The table lists the maximum gap near the Fermi level, change in volume per atom and distance to the site's neighbours of 9 point defects in crystals that contain gallium, calculated with r2SCAN+D3(BJ) in the unnamed code.

| crystal | crystal structure | defect | max. gap near the Fermi level (eV) | change in volume (%) | mean distance to neighbours (Å) |
|---|---|---|---|---|---|
| InGaZnO4 | R3m | P-doped, cell of 28 atoms | 0.49 | 5.0 | 2.39 |
| Ga4Te3S | Cm | Zn-doped, cell of 32 atoms | 0.76 | -1.3 | 2.56 |
| GaSe | P-6m2 | Ag-doped, cell of 32 atoms | 0.77 | -0.5 | 2.52 |
| Ga2TeS2 | I4_1md | Bi-doped, cell of 40 atoms | 1.15 | 0.2 | 2.70 |
| Ga3Se2S | P3m1 | Bi-doped, cell of 36 atoms | 1.16 | 2.0 | 2.65 |
| ZnGa2O4 | spinel | As-doped, cell of 28 atoms | 1.46 | 2.5 | 2.12 |
| AlGa3O6 | R3 | Hg-doped, cell of 40 atoms | 2.91 | 2.7 | 2.23 |
| AlGaO3 | R-3 | 25% Zn | 4.20 | 2.4 | 2.03 |
| GaInF6 | R-3 | Si-doped, cell of 32 atoms | 5.22 | -1.3 | 1.71 |

- A larger distance to the site's neighbours usually goes together with a smaller maximum gap near the Fermi level in this table.
- The trend is broken by Bi-doped Ga2TeS2 and P-doped InGaZnO4. With 2.70 Å, Bi-doped Ga2TeS2 has a larger distance to the site's neighbours than P-doped InGaZnO4 with 2.39 Å, but the maximum gap near the Fermi level of Bi-doped Ga2TeS2 (1.15 eV) is larger than that of P-doped InGaZnO4 (0.49 eV).
- The same kind of exception occurs for Bi-doped Ga3Se2S and Ag-doped GaSe. Although Bi-doped Ga3Se2S has the larger distance to the site's neighbours of the two (2.65 Å against 2.52 Å), its maximum gap near the Fermi level is larger: 1.16 eV against 0.77 eV.
- Separating the 3 crystals that contain sulfur from the others gives mean distances to the site's neighbours of 2.64 Å and 2.17 Å, respectively.